# Density of states near the Fermi level, longitudinal speed of sound and elastic constant C11 across crystals that contain nitrogen

Using the unnamed code and r2SCAN, the density of states near the Fermi level, longitudinal speed of sound and elastic constant C11 were calculated for 7 crystals that contain nitrogen, as listed in the table below.

```
crystal,DOS within 0.2 eV of the Fermi level (states/eV per atom),longitudinal speed of sound (km/s),C11 (GPa)
TaMoN2 (P-6m2),0.5,7.165,632.49
NbMoN2 (P-6m2),0.5,8.412,603.32
In3AsN2 (I-4m2),0.1,4.730,154.70
VMoN2 (P-6m2),0.5,9.304,671.48
Al3AsN2 (I-4m2),0.0,8.039,267.44
Ga3AsN2 (I-4m2),0.1,6.176,240.48
WMoN2 (P-6m2),0.5,6.898,652.27
```

The elastic constant C11 ranges from 154.70 GPa for In3AsN2 up to 671.48 GPa for VMoN2. A higher elastic constant C11 tends to come with a higher density of states near the Fermi level in this table. It does not hold for Al3AsN2 and In3AsN2. Here the crystal with the higher elastic constant C11, Al3AsN2 (267.44 GPa against 154.70 GPa), is also the one whose density of states near the Fermi level is lower (0.0 states/eV per atom against 0.1 states/eV per atom). On average, the elastic constant C11 comes to 639.89 GPa for the 4 crystals that contain molybdenum and to 220.87 GPa for the remaining ones. The series VMoN2 671.48 GPa, NbMoN2 603.32 GPa, TaMoN2 632.49 GPa shows no steady trend in the elastic constant C11 down the group.